Effective hole mass, effective electron mass and band gap of crystals of three elements

For 9 crystals of three elements, we calculated the effective hole mass, effective electron mass and band gap with PBE+SOC as implemented in SIESTA. Structural relaxation was carried out earlier with a separate method, PBE.

| crystal | hole mass (mₑ) | electron mass (mₑ) | band gap (eV) |
|---|---|---|---|
| Cd4SeS3 (R3m) | 0.29 | 0.1 | 0.7 |
| Zn4SeS3 (R3m) | 0.37 | 0.2 | 1.6 |
| Al4Sb3As (P-43m) | 0.15 | 0.2 | 0.7 |
| Be2Cd3S5 (R3m) | 0.52 | 0.2 | 1.7 |
| GaB3P4 (P-43m) | 0.25 | 0.3 | 0.4 |
| AlGa3O6 (Cm) | 3.64 | 0.3 | 2.3 |
| SiPbO3 (cubic perovskite) | 0.48 | 0.3 | 1.2 |
| KAlF4 (I-4m2) | 4.06 | 0.6 | 6.4 |
| KScF4 (I-4m2) | 4.09 | 2.4 | 6.0 |

There is a tendency for the effective hole mass to be larger where the band gap is larger. A departure from this pattern appears for Zn4SeS3 and SiPbO3. The band gap is larger for Zn4SeS3 (1.6 eV) than for SiPbO3 (1.2 eV), yet the effective hole mass is smaller for Zn4SeS3 (0.37 mₑ) than for SiPbO3 (0.48 mₑ).